The table lists the defect formation energy and outward shift of the neighbours of 17 point defects in crystals that contain selenium. All values were calculated with MACE-MPA-0+D3(BJ) in MACE.

| crystal | crystal structure | defect | defect formation energy (eV) | mean outward shift of neighbours (Å) |
|---|---|---|---|---|
| ZrHf3Se3S5 | Cm | Hf vacancy (next to 4 S and 2 Se), cell of 23 atoms | 6.70 | 0.0 |
| Cd2Hg2TeSe3 | Pm | Hg vacancy (next to 3 Se and 1 Te), cell of 31 atoms | 0.91 | -0.3 |
| Cs2Se | Pnma | Cs vacancy (3-fold site), cell of 23 atoms | 1.13 | 0.3 |
| TiSnSeS3 | P3m1 | S-on-Sn antisite, cell of 24 atoms | 2.25 | -0.1 |
| WMoSe2S2 | P3m1 | Mo-on-W antisite, cell of 24 atoms | -0.27 | 0.0 |
| Cd3TeSeS | P3m1 | Te-on-S antisite (site 2 of 2), cell of 36 atoms | 0.53 | 0.2 |
| In2TeSe | Pmn2_1 | In vacancy (site 1 of 4), cell of 31 atoms | 1.68 | -0.4 |
| WMoSeS3 | P3m1 | Se-on-Mo antisite (next to 6 S), cell of 36 atoms | 5.12 | 0.1 |
| Sc2TeSe2 | R3m | Se vacancy (6-fold site), −1% biaxial strain in the (0001) plane, cell of 34 atoms | 4.22 | 0.1 |
| BeSe | wurtzite | Be vacancy, −3% biaxial strain in the (0001) plane, cell of 35 atoms | 1.63 | -0.1 |
| GaSe | R3m | Ga vacancy (site 1 of 2), +2% biaxial strain in the (0001) plane, cell of 27 atoms | 1.11 | 0.3 |
| WSe2 | P6_3/mmc | W vacancy, −1.2% biaxial strain in the (0001) plane, cell of 23 atoms | 3.05 | -0.1 |
| ZrHfSeS3 | P3m1 | S vacancy (site 1 of 3), cell of 23 atoms | 3.85 | 0.2 |
| ZrHfTi2Se8 | Pm | Se vacancy (site 4 of 8), cell of 23 atoms | 2.50 | 0.2 |
| Mo2TeSe3 | Pmn2_1 | Te-on-Se antisite (site 2 of 3), cell of 24 atoms | 0.68 | 0.0 |
| BiSe | P-3m1 | Se-on-Bi antisite (site 3 of 3), cell of 36 atoms | 2.39 | 0.1 |
| Ti2Sn2SeS7 | P3m1 | Ti vacancy (next to 6 S), cell of 35 atoms | 5.06 | -0.2 |

The defect formation energy and the outward shift of the neighbours are not related in any clear way here. Averaged over the 3 crystals that contain zirconium, the defect formation energy is 4.35 eV. Averaged over the others, it is 2.11 eV. The defect energies are for neutral defects, with atoms exchanged with the pure elements.